# Table of density and mean nearest-neighbour distance for crystals of space group I-42m

This section reports the density and mean nearest-neighbour distance of 15 crystals of space group I-42m. The values were calculated with UPET, using PET-OMat-S. The mean atomic mass in the table is not a calculated result but follows from the chemical formula.

| crystal | density (g/cm³) | mean nearest-neighbour distance (Å) | mean atomic mass (u) |
|---|---|---|---|
| Be3HgO4 | 6.53 | 1.77 | 36.5 |
| Cu2HgSiTe4 | 6.25 | 2.62 | 108.3 |
| CoCu2GeTe4 | 5.99 | 2.55 | 96.1 |
| LaYAl2O6 | 5.84 | 2.01 | 37.8 |
| LaYTi2O6 | 5.77 | 2.09 | 42.0 |
| MnCu2SnTe4 | 5.67 | 2.64 | 101.4 |
| CdCu2GeSe4 | 5.46 | 2.47 | 78.5 |
| CoCu2GeSe4 | 5.42 | 2.41 | 71.8 |
| LiInCd2Se4 | 4.83 | 2.61 | 82.8 |
| Cu2ZnSnS4 | 4.49 | 2.34 | 54.9 |
| FeCu2SnS4 | 4.47 | 2.32 | 53.7 |
| BaLi2SnSe4 | 4.35 | 2.68 | 73.2 |
| CoCu2GeS4 | 4.34 | 2.28 | 48.4 |
| LiGa2CuS4 | 3.59 | 2.32 | 42.3 |
| Rb3NbSe4 | 2.94 | 2.80 | 83.1 |

The mean nearest-neighbour distances range from 1.77 Å for Be3HgO4 to 2.80 Å for Rb3NbSe4. A broad positive relation between mean atomic mass and mean nearest-neighbour distance is observed: a higher mean atomic mass mostly goes with a larger mean nearest-neighbour distance.

A counterexample is CoCu2GeTe4, whose mean atomic mass (96.1 u) is higher than that of BaLi2SnSe4 (73.2 u) but whose mean nearest-neighbour distance (2.55 Å) is smaller than the value for BaLi2SnSe4 (2.68 Å). A steady increase of the mean nearest-neighbour distance is observed on going down the group in CoCu2GeS4 2.28 Å, CoCu2GeSe4 2.41 Å, CoCu2GeTe4 2.55 Å.